# Point defects in crystals that contain sulfur: calculated gap between filled and empty levels, maximum atomic spin moment and distance to the site's neighbours

Calculations with r2SCAN in VASP provided the gap between filled and empty levels, maximum atomic spin moment and distance to the site's neighbours of the 6 point defects in crystals that contain sulfur listed here.

\begin{tabular}{lrrrrr}
\hline
crystal & crystal structure & defect & gap between filled and empty levels (eV) & max. spin moment of an atom (μB) & mean distance to neighbours (Å) \\
\hline
ZnS & P6\_3mc & 6.25\% Sb & 0.0 & 0.28 & 2.694 \\
BeCd3SeS3 & R3m & As-doped, cell of 32 atoms & 0.0 & 0.25 & 2.260 \\
Ga2TeS2 & I4\_1md & Sn-doped, cell of 30 atoms & 0.4 & 0.25 & 2.682 \\
InS & – & 5.56\% P, sheet & 0.7 & 0.27 & 2.505 \\
MgS & wurtzite & 6.25\% As & 0.8 & 0.33 & 2.597 \\
SiS2 & I-42d & Li-doped, cell of 24 atoms & 1.0 & 0.32 & 2.529 \\
\hline
\end{tabular}

As a tendency, the maximum atomic spin moment is larger for the crystals with a larger gap between filled and empty levels. Sn-doped Ga2TeS2 does not follow this tendency: its gap between filled and empty levels is larger than that of ZnS with 6.25% Sb (0.4 eV compared with 0.0 eV), yet its maximum atomic spin moment is smaller (0.25 μB compared with 0.28 μB).